Below are 11 crystals that contain sulfur with their minimum direct gaps. The values come from calculations with GLLB-SC, run in GPAW. The structures were not relaxed with the method used here. They were relaxed with PBEsol first. Unlike the other values, the mean atomic mass follows directly from the formula.

| crystal | structure | minimum direct gap (eV) | mean atomic mass (u) |
|---|---|---|---|
| Pb4TeSe2S | C2/m | 1.00 | 143 |
| HgPb4SeS4 | Cm | 1.61 | 124 |
| Cd4Hg2SeS5 | P3m1 | 1.03 | 91 |
| Ge4Te3S | Pm | 0.49 | 88 |
| Ba2TaBiS6 | Fm-3m | 2.18 | 86 |
| CdS | zinc blende | 2.36 | 72 |
| GeS | R3m | 0.46 | 52 |
| ZnS | P6_3mc | 3.79 | 49 |
| Mg2SeS | R3m | 5.21 | 40 |
| SrC2S2N2 | C2/c | 6.17 | 29 |
| MgS | P6_3mc | 6.35 | 28 |

Most pairs of crystals follow one pattern. The one with the higher mean atomic mass has the smaller minimum direct gap. An exception is HgPb4SeS4. It has a higher mean atomic mass than GeS (124 u and 52 u), yet a larger minimum direct gap (1.61 eV and 0.46 eV). The minimum direct gap ranges from 0.46 eV for GeS to 6.35 eV for MgS.